### Computed density of states near the Fermi level and work function of selected films with (010) faces that contain silicon

The calculations used PBEsol as implemented in CP2K. They were carried out for 11 films with (010) faces that contain silicon. The table gives the resulting density of states near the Fermi level and work function. Before these calculations, all structures were relaxed with r2SCAN.

```
crystal	crystal structure	film	DOS within 0.2 eV of the Fermi level (states/eV per atom)	work function (eV)
HfTiSi2(010)	P2_1/m	3.7 Å	0.738	4.285
NiPdSiGe(010)	Pmc2_1	17.8 Å	0.429	4.304
Mo2Si3Ge(010)	Amm2	9.1 Å	0.446	4.316
Ta2WMoSi8(010)	Cmm2	8.0 Å	0.482	4.428
CoNiSiGe(010)	Pmc2_1	17.5 Å	0.352	4.443
TiCoSi4(010)	Amm2	6.9 Å	0.429	4.748
Pd5PtSi3(010)	Amm2	5.6 Å	0.297	4.764
CoPtSi2(010)	Pmc2_1	11.8 Å	0.320	4.814
NiPdSi2(010)	Pmmn	6.6 Å	0.299	4.835
NiPt3Si4(010)	P2_1/m	8.8 Å	0.363	5.058
NiSi(010)	Pmmn	9.8 Å	0.354	5.141
```

The work function ranges from 4.285 eV for HfTiSi2(010) to 5.141 eV for NiSi(010). The density of states near the Fermi level and the work function tend to move in opposite directions. This holds for most entries. Compare NiSi(010) with Pd5PtSi3(010). NiSi(010) has the higher density of states near the Fermi level of the two, 0.354 states/eV per atom against 0.297 states/eV per atom. Its work function is still larger, 5.141 eV against 4.764 eV. This pair is an exception. The 3 crystals that contain germanium have a mean work function of 4.354 eV. The others have a mean of 4.759 eV.